# Table of volume per atom and refractive index for crystals that contain magnesium

This entry collects the volume per atom and refractive index of 7 crystals that contain magnesium. The values are results of r2SCAN calculations performed with the unnamed code.

\begin{tabular}{lrr}
\hline
crystal & volume per atom (Å³) & long-wavelength refractive index \\
\hline
MgCd3S4 (I-42m) & 24.66 & 2.223 \\
MgSn2Br6 (P-31m) & 31.58 & 2.204 \\
Ca3MgSe4 (Imm2) & 30.02 & 2.061 \\
MgC2 (P4\_2/mnm) & 12.74 & 1.977 \\
SrMgC4 (Cmmm) & 17.04 & 1.851 \\
MgZnO2 (Pmc2\_1) & 11.80 & 1.841 \\
NaMgF3 (Pnma) & 11.11 & 1.379 \\
\hline
\end{tabular}

The highest refractive index in the table belongs to MgCd3S4 (2.223). The lowest is that of NaMgF3 (1.379). A tendency is apparent: the refractive index is mostly higher in those crystals where the volume per atom is larger. Compare MgSn2Br6 and MgCd3S4: the volume per atom is larger for MgSn2Br6 (31.58 Å³ against 24.66 Å³), whereas the refractive index of MgSn2Br6 is lower (2.204 against 2.223). This does not follow the tendency.